### Electron affinity and surface energy across films that contain oxygen

We calculated the electron affinity and surface energy of 15 films that contain oxygen. The method was r2SCAN, and the runs were done in GPAW.

| crystal | crystal structure | film | electron affinity (eV) | surface energy (J/m²) |
|---|---|---|---|---|
| Ta2O5(001) | C2/c | 13.4 Å | 5.5 | 1.8 |
| TaRhO4(110) | I4_1md | 4.7 Å | 6.2 | 1.3 |
| SiO2(100) | rutile | 8.4 Å | 3.4 | 1.3 |
| GeO2(100) | rutile | 6.6 Å | 5.9 | 1.2 |
| SnSiO4(010) | P2_12_12 | 9.8 Å | 4.8 | 1.1 |
| TiO2(010) | Pbcn | 8.4 Å | 4.5 | 1.1 |
| HfNbO4(100) | P-42_1m | 9.6 Å | 3.8 | 1.0 |
| LaSO(110) | Cmce | 13.4 Å | 1.6 | 1.0 |
| PdAs2O6(11-20) | P-31m | 9.8 Å | 6.3 | 0.9 |
| Na3BiO4(100) | I-42m | 7.9 Å | 5.0 | 0.8 |
| YClO(100) | P4/nmm | 7.7 Å | 1.8 | 0.8 |
| Al2O3(100) | C2/m | 5.8 Å | 2.1 | 0.7 |
| AlPO4(110) | C222_1 | 5.1 Å | 2.2 | 0.7 |
| BaGeO3(001) | P2_12_12_1 | 12.8 Å | 1.3 | 0.4 |
| Cs2O(11-20) | R-3m | 12.4 Å | 1.0 | 0.2 |

Now compare the surface energy with the electron affinity. Crystals whose surface energy is higher mostly have a larger electron affinity too. This is a tendency, not a strict rule. SiO2(100) and PdAs2O6(11-20) break the pattern. The surface energy of SiO2(100) is higher: 1.3 J/m² against 0.9 J/m². But its electron affinity is smaller: 3.4 eV against 6.3 eV. Ta2O5(001) has the highest surface energy here, 1.8 J/m². Cs2O(11-20) has the lowest, 0.2 J/m².